Electron affinity, ionisation energy and minimum direct gap in sheets that contain selenium

What follows is a table of electron affinity, ionisation energy and minimum direct gap for 14 sheets that contain selenium, all of it calculated with r2SCAN+D3(BJ) in VASP. The structures themselves come from an earlier relaxation with PBE+D3(BJ).

| crystal | form | electron affinity (eV) | ionisation energy (eV) | minimum direct gap (eV) |
|---|---|---|---|---|
| Al2SeS | 2 layers | 4.02 | 6.06 | 2.92 |
| GaSe | turned 180°, Se over Ga | 3.78 | 5.75 | 2.00 |
| P2Se3 | 3 layers | 3.69 | 5.48 | 1.95 |
| Bi2TeSe2 | single layer | 4.63 | 6.16 | 1.73 |
| BiSbTeSe2 | single layer | 4.62 | 5.80 | 1.39 |
| Sb4Se3S3 | 2 layers | 4.21 | 5.35 | 1.27 |
| Sn3Se2S4 | 2 layers | 5.22 | 6.40 | 1.18 |
| Sb4Te4SeS | single layer | 4.11 | 5.02 | 1.12 |
| Sb2Se3 | 3 layers | 4.18 | 5.13 | 1.08 |
| As2Se3 | 2 layers | 4.39 | 5.31 | 0.96 |
| InBiSe3 | single layer | 5.10 | 5.96 | 0.86 |
| Bi4Se3S3 | 2 layers | 5.13 | 5.97 | 0.84 |
| Bi2Se3 | 2 layers | 5.04 | 5.78 | 0.74 |
| GeSn3Se8 | 2 layers | 5.63 | 6.15 | 0.65 |

Al2SeS has the largest minimum direct gap here (2.92 eV), while GeSn3Se8 sits at the other end with 0.65 eV. I see a general tendency for the minimum direct gap to be smaller when the electron affinity is larger. It is a tendency, not a law. The tendency does not hold for Bi2TeSe2 compared with Sb4Te4SeS. Although the electron affinity of Bi2TeSe2 is larger (4.63 eV against 4.11 eV), its minimum direct gap, 1.73 eV, is larger than the 1.12 eV of Sb4Te4SeS.